**Computed change in volume per atom, density of states near the Fermi level and distance to the site's neighbours for point defects in crystals that contain tungsten**

This memo reports the change in volume per atom, density of states near the Fermi level and distance to the site's neighbours of 11 point defects in crystals that contain tungsten. All values were calculated with PBEsol using VASP.

```
crystal    crystal structure                      defect  change in volume (%)  DOS within 0.4 eV of the Fermi level (states/eV per atom)  mean distance to neighbours (Å)
WB2                 P6_3/mmc   C-doped, cell of 24 atoms                -0.936                                                        0.2                           1.7464
WMoSi2Ge2               P4mm   V-doped, cell of 24 atoms                -0.633                                                        0.2                           2.6258
TiWN2                   P3m1                     6.25% O                 0.020                                                        0.5                           2.1257
NbW2CN2                   Cm                      25% Ta                 0.045                                                        0.3                           2.1977
TaCo4W                 P-6m2                    12.5% Fe                 0.302                                                        1.4                           2.3280
W4MoN5                 P-6m2  Ta-doped, cell of 40 atoms                 0.304                                                        0.5                           2.1901
CrWCN                   Pmm2                     12.5% V                 0.419                                                        0.4                           2.0972
TaW3C4                  Pmm2   B-doped, cell of 32 atoms                 0.591                                                        0.4                           2.2325
Al4NiCuW2             P4/mmm                    12.5% Nb                 0.709                                                        0.8                           2.7460
W7Mo                   P-4m2                    3.57% Zr                 0.764                                                        0.5                           2.9575
TaWMo2                  P2/m                      25% Zr                 0.958                                                        0.5                           2.7783
```

Of the crystals in the table, W7Mo with 3.57% Zr has the largest distance to the site's neighbours, at 2.9575 Å, and C-doped WB2 has the smallest, at 1.7464 Å. The data indicate that distance to the site's neighbours and change in volume per atom tend to increase together. A larger distance to the site's neighbours is mostly accompanied by a larger change in volume per atom. One exception is V-doped WMoSi2Ge2, compared with CrWCN with 12.5% V. Although the distance to the site's neighbours of V-doped WMoSi2Ge2 is larger (2.6258 Å against 2.0972 Å), its change in volume per atom (-0.633 %) is smaller than that of CrWCN with 12.5% V (0.419 %). A mean distance to the site's neighbours of 2.6379 Å is obtained for the 4 crystals that contain molybdenum, against 2.2105 Å for all others.